For 10 crystals that contain germanium, the band gaps were computed with GPAW 26.7.0 using SCAN. The values are collected in the table below. Before these calculations, all structures were relaxed with PBE. Unlike the other columns, the mean atomic mass requires no calculation, since it is fixed by the formula.

```
crystal,structure,mean atomic mass (u),band gap (eV)
Si3Ge,P3m1,39.22,0.65
SiGe2C,P3m1,46.34,0.00
GeO2,P3_221,34.88,3.75
TiGe2O6,C2,32.12,4.53
Si2GeC,P3m1,35.20,0.00
WSiGe,I4mm,94.85,0.00
Ge7Pb5,P3,128.70,0.00
VWSi2Ge2,Cmmm,72.70,0.00
HfGeO4,Cmmm,52.52,1.95
Zr2GeO6,C2,39.01,4.91
```

The table shows a general tendency for the band gap to decrease with increasing mean atomic mass, even if individual crystals depart from it. The tendency is not without exceptions. Thus HfGeO4 has a higher mean atomic mass than Si2GeC (52.52 u against 35.20 u), yet its band gap is larger: 1.95 eV compared with 0.00 eV. In the case of Zr2GeO6 and GeO2, the trend fails as well. With 39.01 u, the mean atomic mass of Zr2GeO6 is higher than that of GeO2 (34.88 u), whereas the band gap of Zr2GeO6, at 4.91 eV, is larger than the 3.75 eV of GeO2. The crystals Si3Ge and Zr2GeO6 have nearly the same mean atomic mass (39.22 u and 39.01 u), yet they differ clearly in band gap, with 0.65 eV and 4.91 eV. Splitting the table, one finds a mean band gap of 3.79 eV among the 4 crystals that contain oxygen and of 0.11 eV among the others.